Films that contain oxygen, calculated ionisation energy, surface energy, band gap and electron affinity

This memo covers 10 films that contain oxygen. Their ionisation energy, surface energy, band gap and electron affinity were calculated with GPAW 26.7.0 with local orbitals using PBE, and the results are tabulated below.

```
crystal	crystal structure	film	ionisation energy (eV)	surface energy (J/m²)	band gap (eV)	electron affinity (eV)
TeO2(010)	P2_12_12_1	5.1 Å	5.3	0.4	2.9	2.3
MgZnO2(11-20)	P3m1	6.6 Å	5.9	1.3	2.2	3.7
ZrSnO4(001)	I4_1/amd	3.4 Å	6.4	1.3	0.9	5.5
ZrTiO4(100)	I-4m2	7.8 Å	6.9	0.6	2.8	4.1
PbSbAsO6(11-20)	P312	7.8 Å	6.9	0.9	2.4	4.5
Al2O3(100)	C2/m	17.4 Å	6.9	0.7	4.2	2.8
ZnSnO3(001)	C2/m	15.3 Å	7.6	0.8	1.5	6.1
TiO2(010)	Pnma	5.7 Å	7.8	0.2	3.3	4.5
GeSnO4(010)	P2_1/c	4.7 Å	7.9	1.0	1.9	6.0
SiGeO4(110)	I4_1md	4.4 Å	8.4	0.9	3.0	5.4
```

A larger band gap tends to go with a lower surface energy, although not in every case. MgZnO2(11-20) and ZnSnO3(001) are an exception: the band gap of MgZnO2(11-20) is larger (2.2 eV against 1.5 eV), but its surface energy of 1.3 J/m² is higher than that of ZnSnO3(001) (0.8 J/m²). Averaged over the 3 crystals that contain tin, the surface energy is 1.0 J/m². For the others the mean is 0.7 J/m².